**A table of effective hole mass and mean nearest-neighbour distance for crystals of space group P3m1**

I calculated the effective hole mass and mean nearest-neighbour distance of 14 crystals of space group P3m1 with MS2, using GPAW, and the values are collected below.

```
crystal    hole mass (mₑ)  mean nearest-neighbour distance (Å)
GaBN2               0.654                                 1.66
InBN2               0.371                                 1.70
GaAlN2              0.596                                 1.91
AlB2AsP2            0.375                                 2.03
GaBP2               0.331                                 2.08
Al3AsP2             0.355                                 2.38
AlGa2AsP2           0.218                                 2.39
Al3As2P             0.320                                 2.41
AlInP2              0.336                                 2.43
Al2GaAs3            0.211                                 2.46
AlIn2AsP2           0.202                                 2.49
Al2SbAs             0.281                                 2.52
Mg3Te2Se            0.521                                 2.68
InAlSb2             0.147                                 2.71
```

As a tendency, the crystals whose mean nearest-neighbour distance is larger have a smaller effective hole mass. Mg3Te2Se and AlGa2AsP2 go against this. Mg3Te2Se has the larger mean nearest-neighbour distance of the two (2.68 Å against 2.39 Å), but its effective hole mass of 0.521 mₑ is larger than the 0.218 mₑ of AlGa2AsP2. InAlSb2 has the largest mean nearest-neighbour distance in the table (2.71 Å), and GaBN2 has the smallest mean nearest-neighbour distance (1.66 Å).